We calculated the volume per atom, formation energy and minimum direct gap for 12 crystals of space group P3_121 that contain oxygen using r2SCAN in VASP 6.6.1, and the results are gathered in the table. No calculation is behind the mean atomic mass. It is fixed by the composition given in the formula.

```
crystal  mean atomic mass (u)  volume per atom (Å³)  formation energy (eV/atom)  minimum direct gap (eV)
SnO2                    50.24                  16.6                     -1.4736                     2.36
InAsO4                  42.29                  14.9                     -1.5179                     3.17
AlSbO4                  35.46                  15.3                     -2.1085                     3.46
InPO4                   34.96                  13.7                     -2.2018                     3.89
AlAsO4                  27.65                  13.8                     -2.2132                     4.97
GaPO4                   27.45                  12.9                     -2.3523                     5.46
TiO2                    26.62                  19.8                     -3.2204                     3.99
AlPO4                   20.33                  12.9                     -2.9260                     6.63
SiO2                    20.03                  12.7                     -3.0571                     6.88
BPO4                    17.63                   9.6                     -2.5062                     8.24
AlNO4                   17.50                   9.8                     -1.1107                     6.49
BNO4                    14.80                   7.6                     -0.6522                     6.03
```

The largest volume per atom in the table belongs to TiO2, at 19.8 Å³. At the other end, BNO4 has the smallest volume per atom, at 7.6 Å³. By and large, the volume per atom and the mean atomic mass rise together here: where the volume per atom is larger, the mean atomic mass is usually higher too. Compare TiO2 with InAsO4. The volume per atom is 19.8 Å³ for TiO2 and 14.9 Å³ for InAsO4, so TiO2 has the larger volume per atom. Even so, its mean atomic mass is lower: 26.62 u against 42.29 u.